### Worked example with crystals with the rock-salt structure: mean nearest-neighbour distance and formation energy

The table below lists the mean nearest-neighbour distance and formation energy of 10 crystals with the rock-salt structure, all calculated with PET-MAD-S 1.6 in UPET 0.3.1.

```
crystal  mean nearest-neighbour distance (Å)  formation energy (eV/atom)
VB                                    2.1397                       −0.42
BAs                                   2.2877                        0.93
TlBr                                  3.3384                       −1.08
AlAs                                  2.6360                       −0.26
TlI                                   3.5198                       −0.89
TlCl                                  3.2189                       −1.19
BaS                                   3.2099                       −2.48
CdS                                   2.7232                       −0.75
YP                                    2.8444                       −1.89
MoN                                   2.1650                       −0.11
```

The largest mean nearest-neighbour distance belongs to TlI, at 3.5198 Å. At the other end sits VB, whose mean nearest-neighbour distance of 2.1397 Å is the smallest in the table. One trend stands out: when the mean nearest-neighbour distance is larger, the formation energy is in most cases lower. Exceptions do occur, such as TlI compared with BaS. With 3.5198 Å against 3.2099 Å, TlI has the larger mean nearest-neighbour distance, but its formation energy (−0.89 eV/atom) is higher than that of BaS (−2.48 eV/atom).